Crystals that contain titanium and their minimum direct gap and mean nearest-neighbour distance

The table below holds 15 crystals that contain titanium. Its columns give the minimum direct gap and mean nearest-neighbour distance. The values come from calculations with LDA+U in VASP. Unlike the other columns, the mean atomic mass is not computed. It is taken from the formula.

```
crystal,structure,minimum direct gap (eV),mean nearest-neighbour distance (Å),mean atomic mass (u)
BaSrTi2O6,P4/mmm,2.360,2.115,41.67
Ba2HfTiO6,P4/mmm,2.624,2.170,59.70
TiO2,P4_2/mnm,2.256,1.961,26.62
TiO2,I4_1/amd,2.918,1.940,26.62
TiO2,fluorite,2.326,2.076,26.62
Sr2HfTiO6,P4/mmm,2.772,2.130,49.76
PbTiO3,cubic perovskite,1.885,2.116,60.61
HfTiPb2O6,P4/mmm,2.271,2.136,73.68
TiWO5,I4mm,0.769,1.845,44.53
Sc2Ti2O7,C2/m,3.947,1.881,27.06
BaTi2PbO6,P4/mmm,2.392,2.129,53.63
SrTiO3,cubic perovskite,2.546,2.102,36.70
TiO2,P3_121,3.879,1.823,26.62
Sc2Ti2Se7,C2/m,0.419,2.465,67.13
Sc2Ti2S7,C2/m,0.752,2.340,37.28
```

Sc2Ti2Se7 has the largest mean nearest-neighbour distance here, 2.465 Å. TiO2 (P3_121) has the smallest, 1.823 Å. The mean nearest-neighbour distance and the mean atomic mass tend to go together. A larger mean nearest-neighbour distance mostly comes with a higher mean atomic mass.

Compare Sc2Ti2S7 with PbTiO3. The mean nearest-neighbour distance of Sc2Ti2S7 is larger, 2.340 Å against 2.116 Å. But the mean atomic mass of Sc2Ti2S7 is lower, 37.28 u against 60.61 u. The series Sc2Ti2O7 1.881 Å, Sc2Ti2S7 2.340 Å, Sc2Ti2Se7 2.465 Å replaces one element by the next one down its group. The mean nearest-neighbour distance goes up every time. The mean nearest-neighbour distance of BaSrTi2O6 is 2.115 Å, and that of PbTiO3 is 2.116 Å. These are close. The mean atomic mass is not: 41.67 u for BaSrTi2O6, 60.61 u for PbTiO3.